Below are calculated lattice parameter b and lattice parameter a for 10 crystals of space group Pm that contain phosphorus. Method: LDA, program: VASP 6.6.1.

```
crystal        b (Å)   a (Å)
GaIn5As5P       4.19  7.2715
Al2In8SbAs3P6   4.15  7.2042
Zr4Sb5P3        3.72  6.9817
Zr4Bi5P3        3.66  6.8328
AlGa2InP4       3.90  6.7496
Zr4As5P3        3.58  6.6142
YAlGa2P4        3.91  6.4128
Ta2VPO10        3.54  6.2341
In4SbAs2P       4.30  6.0818
GaInAsP         4.03  5.7028
```

GaIn5As5P has the largest lattice parameter a in the table at 7.2715 Å, and GaInAsP the smallest at 5.7028 Å. I don't see any clear relation between lattice parameter a and lattice parameter b in this table. Zr4As5P3 6.6142 Å, Zr4Sb5P3 6.9817 Å, Zr4Bi5P3 6.8328 Å: a step down the group each time, but no steady rise or fall in the lattice parameter a.